Below are the gap between filled and empty levels and distance to the site's neighbours of 19 tellurium-doped crystals that contain selenium. The values come from r2SCAN+D3(BJ) calculations done in the unnamed code, not from measurement.

```
crystal      crystal structure                             defect  gap between filled and empty levels (eV)  mean distance to neighbours (Å)
AgBiP2Se6                  R-3         Te-doped, cell of 40 atoms                                     1.483                            2.440
Zn5HgSeS5                 P3m1         Te-doped, cell of 48 atoms                                     1.453                            2.552
Ga3Se2S                   P3m1         Te-doped, cell of 36 atoms                                     1.366                            2.606
GaSe                  P6_3/mmc         Te-doped, cell of 32 atoms                                     1.415                            2.609
Ga8Se5S3                  P3m1         Te-doped, cell of 48 atoms                                     1.430                            2.628
Al3Ga5Se4S4               P3m1         Te-doped, cell of 48 atoms                                     1.152                            2.629
WMoSe2S2                  P3m1         Te-doped, cell of 48 atoms                                     0.694                            2.691
MoSe2                 P6_3/mmc         Te-doped, cell of 24 atoms                                     0.956                            2.696
W2Se3S                    P3m1         Te-doped, cell of 24 atoms                                     0.958                            2.703
WSeS                      C2/m         Te-doped, cell of 24 atoms                                     1.091                            2.706
InSe                  P6_3/mmc         Te-doped, cell of 32 atoms                                     0.895                            2.801
MgSe                 rock salt         Te-doped, cell of 54 atoms                                     2.349                            2.830
HfSn2SeS5                 P3m1         Te-doped, cell of 36 atoms                                     0.480                            2.839
HfSnSe2S2                 P3m1         Te-doped, cell of 24 atoms                                     0.633                            2.849
SnSeS                     P2/m         Te-doped, cell of 24 atoms                                     0.862                            2.866
Zr2Hf3Se10               P-3m1         Te-doped, cell of 45 atoms                                     0.439                            2.873
HfSe2                        –  Te-doped, sheet, cell of 48 atoms                                     0.914                            2.890
Bi4Se3                    R-3m         Te-doped, cell of 28 atoms                                     0.000                            3.051
Bi2Se3                    R-3m         Te-doped, cell of 35 atoms                                     0.680                            3.169
```

As a rule, the gap between filled and empty levels tends to be smaller where the distance to the site's neighbours is larger. An example that does not fit is Te-doped MgSe, whose distance to the site's neighbours (2.830 Å) is larger than that of Te-doped Al3Ga5Se4S4 (2.629 Å), although its gap between filled and empty levels (2.349 eV) is larger than that of Te-doped Al3Ga5Se4S4 (1.152 eV). Te-doped Bi2Se3 has the largest distance to the site's neighbours in the table, 3.169 Å, and Te-doped AgBiP2Se6 the smallest, 2.440 Å.